## Crystals of space group I-4 that contain phosphorus: calculated elastic constant C13, elastic constant C12, volume per atom and maximum zone-centre phonon frequency without LO shift

Here are the elastic constant C13, elastic constant C12, volume per atom and maximum zone-centre phonon frequency without LO shift I got for 10 crystals of space group I-4 that contain phosphorus. All values were calculated in UPET with PET-OMat-S.

| crystal | C13 (GPa) | C12 (GPa) | volume per atom (Å³) | max. phonon at Γ, no LO shift (cm⁻¹) |
|---|---|---|---|---|
| MgCdSn2P4 | 43 | 42 | 25.9 | 348.74 |
| Cd2SiSnP4 | 50 | 46 | 23.9 | 437.35 |
| LiBePS4 | 30 | 15 | 19.5 | 554.87 |
| Al4GaP5 | 58 | 48 | 20.9 | 428.24 |
| LiZnPO4 | 56 | 37 | 12.3 | 972.88 |
| LiAlSn2P4 | 40 | 41 | 23.4 | 443.14 |
| Al5BiP4 | 51 | 41 | 22.8 | 413.23 |
| Pd3P | 140 | 194 | 14.6 | 327.16 |
| MgSi2GeP4 | 45 | 59 | 21.0 | 463.19 |
| InGe2BiP4 | 38 | 61 | 24.7 | 323.54 |

The lowest elastic constant C12 belonged to LiBePS4 (15 GPa) and the highest elastic constant C12 to Pd3P (194 GPa). Crystals with a higher maximum zone-centre phonon frequency without LO shift mostly had a lower elastic constant C12.

One exception was MgSi2GeP4: its maximum zone-centre phonon frequency without LO shift was higher than that of Al5BiP4 (463.19 cm⁻¹ against 413.23 cm⁻¹), yet its elastic constant C12 was higher (59 GPa against 41 GPa). A close pair in maximum zone-centre phonon frequency without LO shift was Pd3P and InGe2BiP4, at 327.16 cm⁻¹ and 323.54 cm⁻¹. Their elastic constant C12 was not close at all: 194 GPa and 61 GPa.